Below are calculated values for 12 crystals that contain lead. The table gives the minimum direct gaps, computed with WC in FLEUR MaX-R8.1. Relaxation of the structures was done earlier, with PBE. The mean atomic mass column is not computed. It is fixed by the chemical formula.

| crystal | minimum direct gap (eV) | mean atomic mass (u) |
|---|---|---|
| CaPbF4 (P4/mmm) | 4.75 | 53.88 |
| PbF2 (fluorite) | 4.48 | 81.73 |
| SrPb2TeO6 (Fm-3m) | 2.06 | 72.56 |
| SnPb2O4 (I4/mmm) | 1.98 | 85.30 |
| HfTiPb2O6 (P4/mmm) | 1.66 | 73.68 |
| NbGaPb2O6 (P4/mmm) | 1.26 | 67.30 |
| Si2PbC3 (P3m1) | 1.08 | 49.90 |
| TaPb2BiO6 (Fm-3m) | 0.98 | 90.03 |
| Pb2SbCl (P3m1) | 0.71 | 142.90 |
| Pb2SbBr (P3m1) | 0.68 | 154.02 |
| Pb2SbI (P3m1) | 0.63 | 165.76 |
| Pb3SeS2 (I4/mmm) | 0.33 | 127.45 |

Crystals with a higher mean atomic mass mostly have a smaller minimum direct gap. PbF2 and Si2PbC3 break the tendency. With 81.73 u, PbF2 has a higher mean atomic mass than Si2PbC3, which has 49.90 u. Yet the minimum direct gap of PbF2, 4.48 eV, is larger than that of Si2PbC3, 1.08 eV. Down the group, the minimum direct gap falls without a break: Pb2SbCl 0.71 eV, Pb2SbBr 0.68 eV, Pb2SbI 0.63 eV. Of all crystals in the table, CaPbF4 has the largest minimum direct gap and Pb3SeS2 the smallest. The 3 crystals that contain antimony have a mean minimum direct gap of 0.67 eV. The others have a mean of 2.06 eV.